**Calculated effective electron mass, mean nearest-neighbour distance and density for crystals that contain bismuth**

For 19 crystals that contain bismuth we calculated the effective electron mass, mean nearest-neighbour distance and density with r2SCAN in the unnamed plane-wave code, and the table collects the results.

```
crystal       structure  electron mass (mₑ)  mean nearest-neighbour distance (Å)  density (g/cm³)
SrBiSbO6           P312                0.47                               2.0739            6.213
RbBiF6              R-3                1.16                               2.1242            5.068
LuBiO4             C2/c                0.29                               2.0821            9.748
Sr2Ca2BiSbO        I4mm                0.21                               2.7843            5.056
Bi4TeSO4           Cmmm                0.18                               2.5260            9.190
LiBiTeO6           Imma                0.37                               2.0075            5.260
LiWBiO6            Imma                0.76                               2.0043            5.775
Li2BiSbO6          P4/m                0.31                               2.0633            6.131
BiPSe4             Cmcm                0.72                               2.2925            4.938
LiTiSnBiO6           R3                0.92                               2.0191            6.649
Y2Bi3SbBr2O8       I4mm                0.27                               2.3612            7.351
CaZnBiF          P4/nmm                0.18                               2.5953            6.642
Ca4BiSbO           I4mm                0.24                               2.7120            4.609
Ag2BiO3            Pnn2                1.81                               2.1490            8.598
BaCdBiF          P4/nmm                0.18                               2.8518            7.356
LuBiO4           I4_1/a                0.30                               2.0736            9.753
RbBiTe2        P6_3/mmc                0.17                               3.3001            5.821
YBiTeO2            I4mm                0.22                               2.4999            7.712
LiBiO3             R-3c                0.56                               1.9452            7.390
```

Roughly speaking, the crystals with the larger effective electron mass are the ones with the smaller mean nearest-neighbour distance, though there are exceptions. One pair that breaks the pattern is Ag2BiO3 and LiBiTeO6. The effective electron mass of Ag2BiO3 is 1.81 mₑ and that of LiBiTeO6 is 0.37 mₑ, yet the mean nearest-neighbour distance of Ag2BiO3, 2.1490 Å, is larger than the 2.0075 Å of LiBiTeO6.